### Calculated outward shift of the neighbours, defect formation energy, gap between filled and empty levels and maximum shift of a host atom of selenium vacancies in crystals that contain selenium

The table lists the outward shift of the neighbours, defect formation energy, gap between filled and empty levels and maximum shift of a host atom of 9 selenium vacancies in crystals that contain selenium, calculated with PBE+D3(BJ) in GPAW 26.7.0.

| crystal | crystal structure | defect | mean outward shift of neighbours (Å) | defect formation energy (eV) | gap between filled and empty levels (eV) | max. shift of a host atom (Å) |
|---|---|---|---|---|---|---|
| TiSnSe4 | P3m1 | Se vacancy (site 2 of 4), cell of 23 atoms | -0.02 | 1.3 | 0.0 | 0.56 |
| Bi6TeSe5 | P3m1 | Se vacancy (site 2 of 5), cell of 35 atoms | -0.25 | 1.9 | 0.0 | 0.25 |
| Mo2TeSe3 | Pmm2 | Se vacancy (site 3 of 3), cell of 23 atoms | -0.04 | 3.4 | 0.1 | 0.07 |
| GaIn3Te2Se2 | P3m1 | Se vacancy (next to 3 In), cell of 31 atoms | -0.26 | 2.5 | 0.2 | 0.26 |
| Mo4TeSe7 | Pm | Se vacancy (site 5 of 7), cell of 23 atoms | -0.04 | 3.3 | 0.2 | 0.05 |
| WMoSe4 | P-6m2 | Se vacancy (next to 3 Mo), cell of 23 atoms | -0.05 | 3.2 | 0.2 | 0.05 |
| Ga4TeSe3 | P3m1 | Se vacancy (site 3 of 3), cell of 31 atoms | -0.20 | 3.1 | 0.2 | 0.20 |
| Mo2SeS3 | Pmn2_1 | Se vacancy, cell of 23 atoms | -0.05 | 2.8 | 0.3 | 0.05 |
| Ga8Se7S | P3m1 | Se vacancy (site 7 of 7), cell of 47 atoms | -0.36 | 2.8 | 0.4 | 0.36 |

Averaged over the 4 crystals that contain molybdenum, the maximum shift of a host atom is 0.06 Å. The other crystals average 0.33 Å. In most cases the defect formation energy is lower where the maximum shift of a host atom is larger. For the Se vacancy in Mo2TeSe3 and the Se vacancy in WMoSe4 the trend does not hold: the Se vacancy in Mo2TeSe3 has the larger maximum shift of a host atom (0.07 Å, 0.05 Å for the Se vacancy in WMoSe4), and its defect formation energy of 3.4 eV is higher than the 3.2 eV of the Se vacancy in WMoSe4. The tendency is also broken by the Se vacancy in Ga8Se7S relative to the Se vacancy in Bi6TeSe5: maximum shift of a host atom of 0.36 Å against 0.25 Å, but defect formation energy of 2.8 eV against 1.9 eV, so the defect formation energy of the Se vacancy in Ga8Se7S is higher despite its larger maximum shift of a host atom.

Defects are treated in the neutral charge state. Formation energies are given relative to the pure elements as reservoirs.